In the table, 7 crystals that contain cobalt are listed together with their c/a ratios, obtained from PBE calculations performed in the unnamed plane-wave code. The column of mean atomic mass is given for reference and follows from the formula alone.

| crystal | c/a | mean atomic mass (u) |
|---|---|---|
| CoPtO2 (R-3m) | 6.272 | 71.5 |
| CoPt (P4/mmm) | 1.382 | 127.0 |
| CoSn (P6/mmm) | 0.800 | 88.8 |
| Co5Ge7 (I4mm) | 0.760 | 66.9 |
| CoPdO2 (R-3m) | 6.231 | 49.3 |
| Co2Si (P4/nmm) | 1.665 | 48.7 |
| Co7W6 (R-3m) | 5.385 | 116.6 |

The smallest c/a ratio was calculated for Co5Ge7, 0.760, whereas CoPtO2 reaches the largest c/a ratio in the set, 6.272. When the mean atomic mass is compared with the c/a ratio across the table, no systematic trend emerges.